**Calculated density of states near the Fermi level and surface energy for films with (111) faces**

The table lists the density of states near the Fermi level and surface energy of 9 films with (111) faces, calculated with PBEsol in Quantum ESPRESSO 7.5.

```
crystal     crystal structure    film  DOS within 0.2 eV of the Fermi level (states/eV per atom)  surface energy (J/m²)
Cr(111)                   bcc   4.1 Å                                                      0.860                  3.742
Ta(111)                   bcc  13.3 Å                                                      1.295                  3.035
AuPd3(111)         Cu3Au type   9.1 Å                                                      1.512                  1.568
TiZn3(111)         Cu3Au type   4.5 Å                                                      0.745                  1.448
Cu3Ag(111)         Cu3Au type   4.3 Å                                                      0.294                  1.367
Al3Rh(111)         Cu3Au type  13.3 Å                                                      0.285                  0.773
LaTl3(111)         Cu3Au type  11.1 Å                                                      0.715                  0.713
PtSn2(111)           fluorite  11.2 Å                                                      0.415                  0.646
Li3As(111)         Cu3Au type  11.4 Å                                                      0.429                  0.526
```

- Surface energy and density of states near the Fermi level mostly change together, with higher surface energies going along with higher densities of states near the Fermi level.
- Al3Rh(111) and Li3As(111) go against this. Al3Rh(111) has the higher surface energy (0.773 J/m² against 0.526 J/m²), yet its density of states near the Fermi level, 0.285 states/eV per atom, is lower than that of Li3As(111), 0.429 states/eV per atom.
- A further case is Cr(111) against AuPd3(111). Although Cr(111) has the higher surface energy (3.742 J/m² versus 1.568 J/m²), its density of states near the Fermi level is lower, at 0.860 states/eV per atom compared with 1.512 states/eV per atom for AuPd3(111).